Each row of the table is one of 10 crystals that contain aluminium. The columns give the elastic constant C12, estimated Vickers hardness and Debye temperature. These are results of SevenNet-l3i5+D3(BJ) calculations in SevenNet.

| crystal | structure | C12 (GPa) | estimated Vickers hardness (GPa) | elastic Debye temperature (K) |
|---|---|---|---|---|
| Al4GaAs4P | I-4 | 55.8 | 4.7 | 340.0 |
| AlInP2 | I-42d | 54.0 | 5.3 | 361.4 |
| Al4GaP5 | I-4 | 63.7 | 6.3 | 476.3 |
| Al3In2P5 | R3m | 45.3 | 5.2 | 370.1 |
| Al2AsP | P-4m2 | 42.5 | 5.5 | 411.3 |
| Al4GaAsP4 | I-4 | 63.1 | 5.9 | 437.8 |
| GaAlAs2 | P3m1 | 52.0 | 4.2 | 292.2 |
| GaAlP2 | P3m1 | 62.6 | 6.1 | 430.6 |
| AlIn2P3 | P3m1 | 37.0 | 5.1 | 331.1 |
| InAlSb2 | I-42d | 40.5 | 2.2 | 180.9 |

Crystals with a higher Debye temperature mostly have a higher elastic constant C12 as well. An exception is Al2AsP. Its Debye temperature of 411.3 K is higher than the 340.0 K of Al4GaAs4P. Its elastic constant C12 of 42.5 GPa is lower than the 55.8 GPa of Al4GaAs4P. 5 crystals in the table contain gallium. Their mean elastic constant C12 is 59.4 GPa. The mean for the others is 43.9 GPa.